## Results for point defects in crystals that contain zinc: outward shift of the neighbours and maximum atomic spin moment

The values in the table come from PBE calculations in VASP and give the outward shift of the neighbours and maximum atomic spin moment of 9 point defects in crystals that contain zinc.

| crystal | crystal structure | defect | mean outward shift of neighbours (Å) | max. spin moment of an atom (μB) |
|---|---|---|---|---|
| ZnHgS2 | R3m | S-on-Hg antisite, cell of 28 atoms | −0.1 | 0.589 |
| MgHf2ZnO6 | R3 | Hf vacancy (site 1 of 2), cell of 39 atoms | 0.2 | 0.518 |
| MgZnO2 | R3m | Mg vacancy (site 2 of 2), cell of 31 atoms | 0.2 | 0.364 |
| MgZnCdO3 | P3m1 | Zn vacancy, cell of 23 atoms | 0.2 | 0.332 |
| Mg3Zn5O8 | Pm | Mg vacancy (site 3 of 3), cell of 31 atoms | 0.3 | 0.313 |
| Mg3ZnO4 | P-42m | Mg vacancy (site 2 of 2), −1% biaxial strain in the (001) plane, cell of 31 atoms | 0.3 | 0.298 |
| ZnCdO2 | P3m1 | Cd vacancy, cell of 35 atoms | 0.1 | 0.263 |
| Mg4ZnO5 | R-3m | Zn vacancy, cell of 39 atoms | 0.1 | 0.205 |
| MgZnRh4O8 | F-43m | Rh vacancy, cell of 27 atoms | 0.2 | 0.178 |

In this table, the outward shift of the neighbours does not follow the maximum atomic spin moment in any clear way.